# Calculated band gap and volume per atom of crystals that contain selenium

Calculations with r2SCAN+rVV10, run in VASP 6.6.1, supplied the band gap and volume per atom of the 17 crystals that contain selenium collected in the table below.

```
crystal,band gap (eV),volume per atom (Å³)
WSe3 (P4/nmm),0.00,33.479
Sn4SeS3 (P1),0.99,25.372
Cd2TeSe (P4/nmm),0.00,25.419
PtSnSe2S2 (P3m1),0.58,22.374
Sn2TeSe3 (P3m1),0.00,27.067
BSe (P-3m1),2.12,16.478
Nb2Mo2Te3Se5 (Pm),0.00,23.462
Ge2Sb2Se5 (P3m1),0.00,24.629
Mg3CdSe4 (P-43m),2.60,26.565
ZnSnTeSe (P-6m2),0.49,34.402
Al2Ga2In4Se5S3 (Pm),1.39,26.016
VSe (WC type),0.00,15.339
Ge2Sb4Te5Se3 (R3m),0.00,27.998
Al2TeSe (R3m),1.34,28.147
TaInSe2 (P-6m2),0.00,23.465
GaInSe2 (P-6m2),0.99,27.024
Ga2TeSe2 (R3m),0.00,23.596
```

The largest volume per atom in the table belongs to ZnSnTeSe, at 34.402 Å³, while VSe sits at the other end with 15.339 Å³. The volume per atom and the band gap show no clear connection in this table. Close as Mg3CdSe4 and GaInSe2 are in volume per atom (26.565 Å³ and 27.024 Å³), they stand well apart in band gap: 2.60 eV for Mg3CdSe4, 0.99 eV for GaInSe2.